Minimum optical phonon frequency and Poisson's ratio, computed for crystals of two elements

This table covers 16 crystals of two elements. Their minimum optical phonon frequency and Poisson's ratio were calculated with PBEsol using VASP.

| crystal | structure | min. optical phonon at Γ (cm⁻¹) | Poisson's ratio |
|---|---|---|---|
| Si7C | Amm2 | 83.64 | 0.25 |
| NiPd | P6/mmm | -119.39 | 0.35 |
| FeW3 | Fm-3m | 154.99 | 0.32 |
| Ge3N4 | I-43d | 141.84 | 0.27 |
| PtRu2 | CdI2 type | 83.30 | 0.27 |
| TaGa3 | I4/mmm | 84.70 | 0.25 |
| Al3Ga | Cmmm | 82.88 | 0.37 |
| NbAs2 | C2/m | 131.60 | 0.22 |
| CdAs2 | I4_122 | 49.83 | 0.31 |
| Ti3Ga | P6_3/mmc | 135.28 | 0.31 |
| Ti2Ni | antifluorite | 228.21 | 0.46 |
| ThRh3 | Cu3Au type | 113.53 | 0.31 |
| TaFe2 | cubic Laves | 133.59 | 0.27 |
| InMo3 | P4/mmm | 121.74 | 0.32 |
| TiO2 | C2/m | 121.36 | 0.35 |
| AlSb | Pa-3 | 53.31 | 0.26 |

The Poisson's ratio gives little guide to the minimum optical phonon frequency here. Among the 3 crystals that contain titanium, the minimum optical phonon frequency averages 161.62 cm⁻¹. The remaining crystals average 85.81 cm⁻¹. The minimum optical phonon frequency ranges from -119.39 cm⁻¹ for NiPd to 228.21 cm⁻¹ for Ti2Ni.

Imaginary phonon frequencies appear in the table with a negative sign. If one is present, the structure is not stable in the form shown.